Listed below are 18 films that contain zirconium together with their surface energy, minimum direct gap and ionisation energy. The values come from PBEsol calculations performed in the unnamed plane-wave code.

| crystal | crystal structure | film | surface energy (J/m²) | minimum direct gap (eV) | ionisation energy (eV) |
|---|---|---|---|---|---|
| ZrSiC2(10-10) | P6_3mc | 8.6 Å | 1.3 | 0.46 | 3.172 |
| Ba2ZrO4(100) | I4/mmm | 6.3 Å | 1.0 | 2.59 | 3.688 |
| ZrSeO(001) | P2_13 | 11.6 Å | 1.3 | 1.60 | 4.504 |
| Li2MgZrO4(100) | I-4m2 | 6.3 Å | 1.0 | 2.92 | 5.147 |
| ZrSO(101) | P4/nmm | 9.3 Å | 1.5 | 1.26 | 5.301 |
| Sr2ZrHfO6(100) | I4/m | 5.7 Å | 1.1 | 3.85 | 5.302 |
| ZrS2(001) | P2_1/c | 9.3 Å | 0.9 | 1.19 | 5.371 |
| ZrTiPb2O6(010) | Amm2 | 12.0 Å | 0.8 | 2.40 | 5.478 |
| CaZrS3(010) | Pnma | 7.4 Å | 0.7 | 1.36 | 5.485 |
| ZrTiO4(001) | P2/c | 5.1 Å | 1.1 | 2.67 | 5.982 |
| ZrHfO4(100) | Pmmn | 3.6 Å | 1.0 | 3.72 | 6.165 |
| Sr2ZrTiO6(100) | I4/m | 11.2 Å | 1.1 | 3.03 | 6.170 |
| ZrGeO4(100) | C2/m | 16.9 Å | 0.6 | 3.64 | 6.763 |
| ZrHf3O8(100) | Cmmm | 10.3 Å | 1.2 | 2.66 | 6.955 |
| ZrGe2O6(10-10) | P-31m | 12.7 Å | 1.6 | 2.78 | 7.082 |
| ZrO2(100) | P2_1/c | 15.2 Å | 1.6 | 3.42 | 7.282 |
| ZrSiO4(001) | I4_1/a | 7.8 Å | 1.1 | 4.22 | 7.426 |
| ScZrTaO6(100) | P4_2nm | 4.8 Å | 1.1 | 4.03 | 7.732 |

Taken as a whole, the entries with a higher ionisation energy also show a larger minimum direct gap in most cases. ZrHf3O8(100) and Sr2ZrHfO6(100) run counter to this tendency. ZrHf3O8(100) has the higher ionisation energy of the two, 6.955 eV against 5.302 eV, but a smaller minimum direct gap, 2.66 eV against 3.85 eV. A further exception is ZrS2(001) compared with Ba2ZrO4(100): the ionisation energy of ZrS2(001) is higher (5.371 eV against 3.688 eV), yet its minimum direct gap is smaller (1.19 eV against 2.59 eV).